The table below lists the calculated maximum atomic spin moment, degree of spin polarisation near the Fermi level, mean nearest-neighbour distance and density of states near the Fermi level of 6 crystals of space group Fm-3m. All values were obtained with HSE06 in the unnamed code.

| crystal | max. spin moment of an atom (μB) | degree of spin polarisation (%) | mean nearest-neighbour distance (Å) | DOS within 0.2 eV of the Fermi level (states/eV per atom) |
|---|---|---|---|---|
| Fe7Cu | 3.2 | 55 | 2.62 | 0.54 |
| Fe7Ru | 3.3 | 71 | 2.65 | 0.54 |
| KBaTi2O6 | 0.2 | 100 | 2.14 | 0.23 |
| Fe7Ni | 3.2 | 59 | 2.61 | 0.59 |
| MnFe7 | 4.0 | 49 | 2.65 | 0.49 |
| Fe7Co | 3.2 | 64 | 2.61 | 0.66 |

Broadly speaking, mean nearest-neighbour distance and maximum atomic spin moment increase together in this table.